### Density, minimum optical phonon frequency, maximum zone-centre phonon frequency without LO shift and mean nearest-neighbour distance for a set of crystals of three elements

For 7 crystals of three elements, the table gives the density, minimum optical phonon frequency, maximum zone-centre phonon frequency without LO shift and mean nearest-neighbour distance. The calculations used MACE-MPA-0 as implemented in MACE.

```
crystal  structure  density (g/cm³)  min. optical phonon at Γ (cm⁻¹)  max. phonon at Γ, no LO shift (cm⁻¹)  mean nearest-neighbour distance (Å)
V3PbO8        Cmmm            5.989                           -134.2                                 714.3                                1.938
Hf3MoC4      Pm-3m           11.790                            137.1                                 598.9                                2.287
TaNb3N4         Cm            9.751                            128.1                                 547.9                                2.223
InAu7O4       C2/m           11.395                            -33.8                                 499.1                                2.082
Zn3GeO4     P4/mmm            6.169                           -219.7                                 451.5                                2.130
Zn3SiSe       P3m1            4.694                             19.2                                 258.9                                2.467
ZrHfMo4      F-43m            9.992                            104.1                                 211.8                                2.832
```

The largest mean nearest-neighbour distance in the table is that of ZrHfMo4, 2.832 Å. The smallest is that of V3PbO8, 1.938 Å. In general, a higher maximum zone-centre phonon frequency without LO shift goes with a smaller mean nearest-neighbour distance, with some exceptions. For Hf3MoC4 and InAu7O4 the order is not as expected. Hf3MoC4 has a higher maximum zone-centre phonon frequency without LO shift (598.9 cm⁻¹ against 499.1 cm⁻¹) and a larger mean nearest-neighbour distance (2.287 Å against 2.082 Å). The table lists imaginary frequencies as negative numbers. Where one appears, the structure is unstable as given.